Point defects in crystals that contain cadmium and their calculated distance to the site's neighbours and change in volume per atom

For 13 point defects in crystals that contain cadmium, the distance to the site's neighbours and change in volume per atom listed in the table are results of calculations carried out with Quantum ESPRESSO 7.5 at the PBE level.

```json
[
  {"crystal": "ZnCdO2", "crystal structure": "R3m", "defect": "25% P", "mean distance to neighbours (Å)": 2.41, "change in volume (%)": 12.09},
  {"crystal": "Zn3CdS4", "crystal structure": "P3m1", "defect": "12.5% Bi", "mean distance to neighbours (Å)": 2.75, "change in volume (%)": 5.46},
  {"crystal": "Zn5Cd2Te6S", "crystal structure": "R3m", "defect": "6.67% Ga", "mean distance to neighbours (Å)": 2.79, "change in volume (%)": 0.76},
  {"crystal": "MgZn2Cd2O5", "crystal structure": "R3m", "defect": "Sn-doped, cell of 30 atoms", "mean distance to neighbours (Å)": 2.16, "change in volume (%)": 0.64},
  {"crystal": "Mg3Zn2CdO6", "crystal structure": "P3m1", "defect": "Ni-doped, cell of 36 atoms", "mean distance to neighbours (Å)": 1.99, "change in volume (%)": -0.18},
  {"crystal": "Zn2CdO3", "crystal structure": "P3m1", "defect": "8.33% N", "mean distance to neighbours (Å)": 1.98, "change in volume (%)": -0.21},
  {"crystal": "Cd3Hg2Te5", "crystal structure": "R3m", "defect": "11.1% Ga", "mean distance to neighbours (Å)": 2.77, "change in volume (%)": -0.27},
  {"crystal": "Cd", "crystal structure": "hcp", "defect": "Mg-doped, +2% biaxial strain in the (0001) plane, cell of 36 atoms", "mean distance to neighbours (Å)": 3.11, "change in volume (%)": -0.30},
  {"crystal": "ZnCdSeS", "crystal structure": "R3m", "defect": "14.3% P", "mean distance to neighbours (Å)": 2.39, "change in volume (%)": -0.42},
  {"crystal": "Zn3Cd2O5", "crystal structure": "R3m", "defect": "Al-doped, cell of 30 atoms", "mean distance to neighbours (Å)": 1.83, "change in volume (%)": -0.78},
  {"crystal": "MnCd3S4", "crystal structure": "I-42m", "defect": "Ga-doped, cell of 32 atoms", "mean distance to neighbours (Å)": 2.45, "change in volume (%)": -0.80},
  {"crystal": "Zn3CdO4", "crystal structure": "R3m", "defect": "25% N", "mean distance to neighbours (Å)": 2.05, "change in volume (%)": -1.32},
  {"crystal": "SrCd", "crystal structure": "CsCl type", "defect": "6.25% Zr", "mean distance to neighbours (Å)": 3.16, "change in volume (%)": -3.12}
]
```

The change in volume per atom spans the range from -3.12 % for SrCd with 6.25% Zr to 12.09 % for ZnCdO2 with 25% P. No consistent connection between the distance to the site's neighbours and the change in volume per atom emerges from these data. With almost matching distances to the site's neighbours of 2.41 Å and 2.45 Å, ZnCdO2 with 25% P and Ga-doped MnCd3S4 nonetheless differ distinctly in change in volume per atom (12.09 % versus -0.80 %).